## Change in volume per atom and distance to the site's neighbours of point defects in crystals that contain aluminium

In this example we look at 7 point defects in crystals that contain aluminium. For each of them the table gives the change in volume per atom and distance to the site's neighbours, all calculated with SevenNet-0 using SevenNet 0.13.0.

| crystal | crystal structure | defect | change in volume (%) | mean distance to neighbours (Å) |
|---|---|---|---|---|
| Al3GaInN5 | R3m | Pb-doped, cell of 40 atoms | 0.7 | 2.187 |
| Al2GaInO6 | R3 | Cd-doped, cell of 40 atoms | 4.5 | 2.261 |
| AlGa2P3 | P3m1 | Si-doped, cell of 24 atoms | -1.0 | 2.316 |
| AlMoB | Cmcm | 10% W | 0.0 | 2.362 |
| Al4Ga2As3P3 | Pm | S-doped, cell of 24 atoms | -1.1 | 2.438 |
| BaAlSiH | P3m1 | 16.7% P, +0.5% biaxial strain in the (0001) plane | -1.1 | 2.503 |
| AlGa2Sb3 | I-4m2 | Si-doped, −1% biaxial strain in the (001) plane, cell of 30 atoms | -0.1 | 2.642 |

In most cases, the crystal with the larger change in volume per atom of a pair is also the one whose distance to the site's neighbours is smaller, so one property tends to fall as the other rises. We should not expect the rule to hold for every pair. For Si-doped AlGa2Sb3 and S-doped Al4Ga2As3P3, the change in volume per atom values are -0.1 % and -1.1 %, so Si-doped AlGa2Sb3 has the larger one, but the distance to the site's neighbours values are 2.642 Å and 2.438 Å, and the distance to the site's neighbours of Si-doped AlGa2Sb3 is larger.